This memo covers 6 films that contain iridium. Their work function and density of states near the Fermi level were calculated with the unnamed code using r2SCAN, and the results are tabulated below. Relaxed structures from PBEsol served as the starting point for these calculations.

```
crystal        crystal structure                    film  work function (eV)  DOS within 0.2 eV of the Fermi level (states/eV per atom)
Ga3Ir(100)              P4_2/mnm                  13.0 Å               4.829                                                      0.352
Al4CuIr(100)                I422                  12.1 Å               4.346                                                      0.367
Ni3IrSi4(001)                  –  9 Å, Ir at the surface               4.897                                                      0.407
IrRu(100)                   C2/m                  17.5 Å               5.277                                                      1.007
VIr3(100)                 I4/mmm                   5.7 Å               5.054                                                      1.240
RhIr3(010)                  C2/m                   5.4 Å               4.951                                                      1.794
```

The highest density of states near the Fermi level belongs to RhIr3(010) (1.794 states/eV per atom) and the lowest to Ga3Ir(100) (0.352 states/eV per atom). On the whole, crystals with a higher density of states near the Fermi level also have a larger work function. Compare RhIr3(010) with IrRu(100): density of states near the Fermi level 1.794 states/eV per atom against 1.007 states/eV per atom, work function 4.951 eV against 5.277 eV. Here the higher density of states near the Fermi level comes with a smaller work function, contrary to the tendency.